The table lists 6 crystals of space group P6_322 that contain nitrogen with their lattice parameter c, density and volume per atom, calculated with PBEsol in SIESTA.

| crystal | c (Å) | density (g/cm³) | volume per atom (Å³) |
|---|---|---|---|
| Pt3N | 4.6526 | 18.415 | 13.509 |
| Hf3CN2 | 5.4408 | 13.561 | 11.745 |
| Co3N | 4.2871 | 8.482 | 9.338 |
| Ni3N | 4.2520 | 8.238 | 9.579 |
| Fe3N | 4.2653 | 7.726 | 9.755 |
| Zr3N | 5.2283 | 6.705 | 17.811 |

The volume per atom ranges from 9.338 Å³ for Co3N to 17.811 Å³ for Zr3N. As a rule, the volume per atom rises with the lattice parameter c in this table. Hf3CN2 and Pt3N run against this. Hf3CN2 has the larger lattice parameter c (5.4408 Å against 4.6526 Å), but its volume per atom, 11.745 Å³, is smaller than the 13.509 Å³ of Pt3N.